All entries are calculated values: the elastic constant C12 and formation energy of 9 crystals that contain tantalum, computed with r2SCAN using GPAW.

| crystal | C12 (GPa) | formation energy (eV/atom) |
|---|---|---|
| TaNbSi2 (P4/mmm) | 180.60 | -0.1482 |
| TaIr3 (Cu3Au type) | 228.08 | -0.7315 |
| HfTaC2 (P4/mmm) | 178.95 | -0.9506 |
| HfTaSi2 (P4/mmm) | 157.08 | -0.3170 |
| ZrTaC2 (P4/mmm) | 174.90 | -0.9065 |
| TaFeSb (half-Heusler) | 104.14 | -0.1963 |
| TaP (WC type) | 122.12 | -1.0236 |
| TaC (zinc blende) | 179.46 | -0.2643 |
| TaAs (I4_1md) | 157.34 | -0.6423 |

Within this set, the formation energy gives no useful indication of the elastic constant C12. The highest elastic constant C12 in the table belongs to TaIr3 (228.08 GPa), the lowest elastic constant C12 to TaFeSb (104.14 GPa).